# Point defects in crystals that contain germanium: maximum atomic spin moment, gap between filled and empty levels and substitution energy

All values in the table below are results of calculations with PBEsol in VASP. They give the maximum atomic spin moment, gap between filled and empty levels and substitution energy of 6 point defects in crystals that contain germanium.

```
crystal    crystal structure                      defect  max. spin moment of an atom (μB)  gap between filled and empty levels (eV)  substitution energy (eV)
GeO2                  P3_121   V-doped, cell of 27 atoms                               0.9                                      0.02                    -1.362
In2Ge2O7               Fd-3m  Mg-doped, cell of 44 atoms                               0.1                                      0.00                    -0.795
ZrHfGe2O8              I-4m2  Al-doped, cell of 36 atoms                               0.1                                      0.00                    -0.728
Ge2SiN4                I-42d   B-doped, cell of 28 atoms                               0.1                                      0.00                     0.266
Ge3N4                  I-43d   C-doped, cell of 28 atoms                               0.4                                      0.71                     2.522
Si2GeO6                   C2  Bi-doped, cell of 36 atoms                               0.2                                      0.43                     3.739
```

The gap between filled and empty levels and the maximum atomic spin moment tend to rise together across the table. The tendency does not hold for C-doped Ge3N4 and V-doped GeO2. With a gap between filled and empty levels of 0.71 eV, C-doped Ge3N4 exceeds V-doped GeO2 (0.02 eV), but the maximum atomic spin moment of C-doped Ge3N4, 0.4 μB, is smaller than that of V-doped GeO2, 0.9 μB. The defect energies are for neutral defects, with atoms exchanged with the pure elements.